Computed mean nearest-neighbour distance and density of states near the Fermi level of films with (311) faces

Here 10 films with (311) faces are listed with mean nearest-neighbour distance and density of states near the Fermi level. These values were calculated in VASP 6.6.1 with PBEsol.

```
crystal        crystal structure                    film  mean nearest-neighbour distance (Å)  DOS within 0.2 eV of the Fermi level (states/eV per atom)
Au2Ge3Sn(311)                  –  8 Å, Sn at the surface                                2.613                                                       0.37
Au(311)                      fcc                  11.1 Å                                2.808                                                       0.32
Al(311)                      fcc                   3.6 Å                                2.774                                                       0.64
Al2Au5(311)                    –  9 Å, Al at the surface                                2.595                                                       0.37
CoSi2(311)              fluorite                   8.0 Å                                2.277                                                       0.52
Ag2Au5(311)                    –  9 Å, Ag at the surface                                2.804                                                       0.32
Mg(311)                      fcc                   6.8 Å                                3.087                                                       0.53
Co(311)                      fcc                  10.4 Å                                2.387                                                       1.11
Al2Pd(311)          antifluorite                   8.9 Å                                2.494                                                       0.48
Sr(311)                      bcc                   8.0 Å                                3.961                                                       1.49
```

For CoSi2(311) the density of states near the Fermi level is 0.52 states/eV per atom, close to the 0.53 states/eV per atom of Mg(311). The mean nearest-neighbour distance of CoSi2(311), 2.277 Å, differs clearly from the 3.087 Å of Mg(311). Sorting the table by the density of states near the Fermi level does not bring the mean nearest-neighbour distances into any clear order. The 4 crystals that contain gold have a mean density of states near the Fermi level of 0.34 states/eV per atom. For the others the mean is 0.80 states/eV per atom.